Calculated transverse speed of sound and elastic constant C11 for crystals of space group R-3m that contain palladium

We start from a table of 7 crystals of space group R-3m that contain palladium. The columns give the transverse speed of sound and elastic constant C11, which were obtained from SevenNet-0 calculations run in SevenNet.

```
crystal   transverse speed of sound (km/s)  C11 (GPa)
Co3NiPd4                              2.38     252.15
Pd3GePb2                              1.08     104.94
In2Pd3Ge                              1.26     144.46
AlPd                                  2.21     185.92
FePd                                  2.25     153.77
NaPd4Sb2                              1.25     134.96
CoNi3Pd4                              2.25     240.23
```

As a rule, transverse speed of sound and elastic constant C11 move together in this table. A higher transverse speed of sound tends to come with a higher elastic constant C11, though not in every case. Compare FePd and AlPd. FePd has the higher transverse speed of sound, 2.25 km/s against 2.21 km/s. But its elastic constant C11, 153.77 GPa, is lower than the 185.92 GPa of AlPd.